The following 13 crystals of space group Cm were calculated with PET-OMat-S, using UPET 0.3.1. For each crystal the table shows the longitudinal speed of sound, bulk modulus and formation energy.

```
crystal	longitudinal speed of sound (km/s)	bulk modulus (GPa)	formation energy (eV/atom)
YSc2InN4	7.285	166.58	-1.33
Ta3NbAsP3	5.762	195.38	-0.84
TiCrCN	7.981	218.52	-0.75
ScGa5N6	7.123	158.61	-0.68
ZnHgS2	3.864	57.92	-0.46
NbPdW2Si5	5.602	184.32	-0.25
In6SbAs5	3.794	45.41	-0.20
AlIn3Bi2As2	3.384	39.90	-0.10
Fe6CoNi2Pd2Pt	4.993	154.35	-0.06
Al2InB3SbAs5	5.388	75.40	0.09
Si3GeSn4	4.498	50.38	0.12
MnCrCd2Pt2	3.696	107.67	0.12
Si6SnC	6.971	90.47	0.21
```

Crystals with a higher bulk modulus mostly have a higher longitudinal speed of sound as well, though this is a tendency and not a strict rule. The trend does not hold for MnCrCd2Pt2 and Si3GeSn4. The bulk modulus is 107.67 GPa for MnCrCd2Pt2 and 50.38 GPa for Si3GeSn4, while the longitudinal speed of sound is 3.696 km/s and 4.498 km/s respectively, so the longitudinal speed of sound of MnCrCd2Pt2 is lower. Ta3NbAsP3 and YSc2InN4 do not follow the tendency either. Although the bulk modulus of Ta3NbAsP3 is higher (195.38 GPa versus 166.58 GPa), Ta3NbAsP3 has a longitudinal speed of sound that is lower than that of YSc2InN4, 5.762 km/s versus 7.285 km/s. TiCrCN has the highest bulk modulus in the table (218.52 GPa), and AlIn3Bi2As2 the lowest (39.90 GPa). If we separate out the 3 crystals that contain nitrogen, their mean bulk modulus comes to 181.24 GPa, against 100.12 GPa for the rest.